Calculated minimum direct gap and ionisation energy of films that contain germanium

For 16 films that contain germanium, the minimum direct gap and ionisation energy were calculated with PBE using VASP 6.6.1, and the results are collected in the following table.

\begin{tabular}{lrrrr}
\hline
crystal & crystal structure & film & minimum direct gap (eV) & ionisation energy (eV) \\
\hline
CsRbGeF6(110) & F-43m & 6.4 Å & 5.989 & 8.0 \\
SiGeO4(001) & P2\_1 & 21.4 Å & 2.542 & 8.1 \\
CsGeBr3(11-20) & R3m & 16.0 Å & 2.048 & 5.6 \\
Al4GeO8(001) & C2/m & 7.6 Å & 1.689 & 6.6 \\
GeSnS2(010) & Cm & 4.0 Å & 1.629 & 4.9 \\
Ge4Se5S3(100) & C2 & 10.2 Å & 1.323 & 5.6 \\
Si4GeC(010) & Cm & 3.6 Å & 1.239 & 5.1 \\
GeSe2(100) & Fdd2 & 12.8 Å & 1.168 & 5.4 \\
Ge3Sn(100) & Pmn2\_1 & 8.4 Å, H-capped & 1.153 & 4.7 \\
CaGaGeH(11-20) & P3m1 & 4.2 Å & 1.105 & 4.1 \\
Ge4Sn(100) & C2/m & 6.1 Å, H-capped & 1.092 & 4.8 \\
Si3Ge(100) & C2 & 6.7 Å, H-capped & 1.077 & 4.4 \\
ZnGeAs2(110) & I-42d & 4.1 Å & 1.071 & 5.4 \\
SiGe3(11-20) & R3m & 10.0 Å, H-capped & 1.044 & 4.5 \\
Si2Ge(010) & Imma & 17.5 Å, H-capped & 0.767 & 4.4 \\
CaMgGe(110) & half-Heusler & 19.2 Å & 0.640 & 3.7 \\
\hline
\end{tabular}

Of the crystals listed, SiGeO4(001) has the highest ionisation energy (8.1 eV), while the lowest ionisation energy belongs to CaMgGe(110) (3.7 eV). The minimum direct gap and the ionisation energy broadly rise together. Where the minimum direct gap is larger, the ionisation energy is usually higher too. The trend does not hold for every pair. For Ge3Sn(100) the minimum direct gap is 1.153 eV, larger than the 1.071 eV of ZnGeAs2(110), but the ionisation energy of Ge3Sn(100) is 4.7 eV, which is lower than the 5.4 eV found for ZnGeAs2(110). A further exception is found in CaGaGeH(11-20) and SiGe3(11-20). With 1.105 eV, CaGaGeH(11-20) has a larger minimum direct gap than SiGe3(11-20), which has 1.044 eV, but the ionisation energy of CaGaGeH(11-20), 4.1 eV, is lower than the 4.5 eV of SiGe3(11-20).